The following table covers 8 crystals of space group Pnma that contain silicon. It shows their calculated transverse speed of sound, Young's modulus and formation energy, obtained with MACE-MPA-0 in MACE 0.3.16.

```json
[
  {"crystal": "ZnSiO3", "transverse speed of sound (km/s)": 4.84, "Young's modulus (GPa)": 324.3, "formation energy (eV/atom)": -2.14},
  {"crystal": "HfTaSi", "transverse speed of sound (km/s)": 2.86, "Young's modulus (GPa)": 255.3, "formation energy (eV/atom)": -0.70},
  {"crystal": "ZrTaSi", "transverse speed of sound (km/s)": 3.26, "Young's modulus (GPa)": 247.1, "formation energy (eV/atom)": -0.74},
  {"crystal": "TiTaSi", "transverse speed of sound (km/s)": 3.28, "Young's modulus (GPa)": 241.8, "formation energy (eV/atom)": -0.59},
  {"crystal": "HfNbSi", "transverse speed of sound (km/s)": 3.13, "Young's modulus (GPa)": 234.4, "formation energy (eV/atom)": -0.72},
  {"crystal": "PtSi", "transverse speed of sound (km/s)": 2.33, "Young's modulus (GPa)": 177.9, "formation energy (eV/atom)": -0.69},
  {"crystal": "PdSi", "transverse speed of sound (km/s)": 2.82, "Young's modulus (GPa)": 159.3, "formation energy (eV/atom)": -0.55},
  {"crystal": "Ga2SiO5", "transverse speed of sound (km/s)": 3.71, "Young's modulus (GPa)": 156.3, "formation energy (eV/atom)": -2.35}
]
```

- The formation energy and the transverse speed of sound tend to move in opposite directions. A crystal with a higher formation energy usually has a lower transverse speed of sound.
- TiTaSi and HfTaSi go against this tendency. TiTaSi has the higher formation energy of the two (-0.59 eV/atom and -0.70 eV/atom), but its transverse speed of sound of 3.28 km/s is higher than that of HfTaSi, which is 2.86 km/s.
- The highest transverse speed of sound in this set belongs to ZnSiO3, and the lowest transverse speed of sound belongs to PtSi. Their values are 4.84 km/s and 2.33 km/s.
- Down the group, the transverse speed of sound decreases at every step: TiTaSi 3.28 km/s, ZrTaSi 3.26 km/s, HfTaSi 2.86 km/s.